# Crystals of space group I-4 that contain phosphorus: band gaps

Calculations with VASP 6.6.1 at the HSE06 level furnish the band gaps of the 9 crystals of space group I-4 that contain phosphorus collected in the following table. Structural relaxation had been carried out in advance with r2SCAN. The mean atomic mass depends only on the formula and is therefore not a calculated quantity.

```
crystal    band gap (eV)  mean atomic mass (u)
AlPO4              7.659                 20.33
AlPS4              3.555                 31.03
Zn2SiGeP4          1.911                 44.42
Mg2GeSnP4          2.290                 45.48
Cd2SiGeP4          2.098                 56.18
AlPSe4             2.332                 62.31
Al4InSb4P          1.783                 74.08
CuAg2PSe4          1.338                 78.27
Hg2GeSnP4          0.620                 89.55
```

In most cases, the crystal with the larger band gap of a given pair is the one with the lower mean atomic mass. Compare AlPSe4 with Zn2SiGeP4: the band gap is larger for AlPSe4 (2.332 eV, against 1.911 eV), whereas the mean atomic mass is higher (62.31 u, against 44.42 u). Down the group, the band gap decreases steadily: AlPO4 7.659 eV, AlPS4 3.555 eV, AlPSe4 2.332 eV. The calculations leave open whether every crystal considered here can be produced, and certain of them are known only as hypothetical structures.